Crystals that contain sulfur: minimum direct gap and volume per atom

The table lists minimum direct gap and volume per atom for 10 crystals that contain sulfur, all calculated with rev-vdW-DF2 in VASP.

<table>
<tr><th>crystal</th><th>minimum direct gap (eV)</th><th>volume per atom (Å³)</th></tr>
<tr><td>CaGeCS (Pmm2)</td><td>0.702</td><td>19.76</td></tr>
<tr><td>Lu2S3 (Pnma)</td><td>0.587</td><td>20.05</td></tr>
<tr><td>PdPtSe2S2 (P2_1)</td><td>0.743</td><td>20.98</td></tr>
<tr><td>HfPtSe2S2 (Pm)</td><td>0.672</td><td>21.62</td></tr>
<tr><td>In2S3 (R-3m)</td><td>0.887</td><td>22.49</td></tr>
<tr><td>Ge4TeSeS2 (Pmm2)</td><td>0.458</td><td>22.99</td></tr>
<tr><td>Sn2SeS3 (C2/m)</td><td>0.992</td><td>23.97</td></tr>
<tr><td>K2SnAs2S6 (P-3)</td><td>1.437</td><td>25.58</td></tr>
<tr><td>Sn3Se5S (P3m1)</td><td>0.719</td><td>25.71</td></tr>
<tr><td>Mg3CdS4 (P4mm)</td><td>0.512</td><td>26.21</td></tr>
</table>

For this set, minimum direct gap shows no obvious dependence on volume per atom. The 3 crystals that contain tin have a mean volume per atom of 25.09 Å³, against 22.01 Å³ for the rest.